Elastic constant C13 and mean nearest-neighbour distance for a set of crystals of space group P4/mmm

So far, 11 crystals of space group P4/mmm have been calculated with rigid-ion Morse in LAMMPS, and their elastic constant C13 and mean nearest-neighbour distance are listed in the table.

```
crystal,C13 (GPa),mean nearest-neighbour distance (Å)
Sr3MgO4,35.9,2.3547
Ca2ZrSnO6,71.7,2.1895
BaCaZr2O6,72.5,2.2444
Sr2ZrSnO6,79.9,2.2140
Ba2ZrSnO6,89.9,2.2415
Ba3ZrSn2O9,92.7,2.2382
Ca3ZrTi2O9,97.1,2.1014
Ca2TiSnO6,98.9,2.0975
Sr2TiSnO6,105.3,2.1369
MgCo3O4,106.5,2.1210
BaSr2Ge3O9,157.7,2.0783
```

Ranked by elastic constant C13, BaSr2Ge3O9 stands at the top with 157.7 GPa and Sr3MgO4 at the bottom with 35.9 GPa. With some exceptions, the crystals whose mean nearest-neighbour distance is larger show a lower elastic constant C13. Against this trend, Ba2ZrSnO6 has a larger mean nearest-neighbour distance than Ca2ZrSnO6 (2.2415 Å and 2.1895 Å), but its elastic constant C13 of 89.9 GPa is higher than the 71.7 GPa of Ca2ZrSnO6. With one element moving down its group, the elastic constant C13 rises throughout: Ca2ZrSnO6 71.7 GPa, Sr2ZrSnO6 79.9 GPa, Ba2ZrSnO6 89.9 GPa.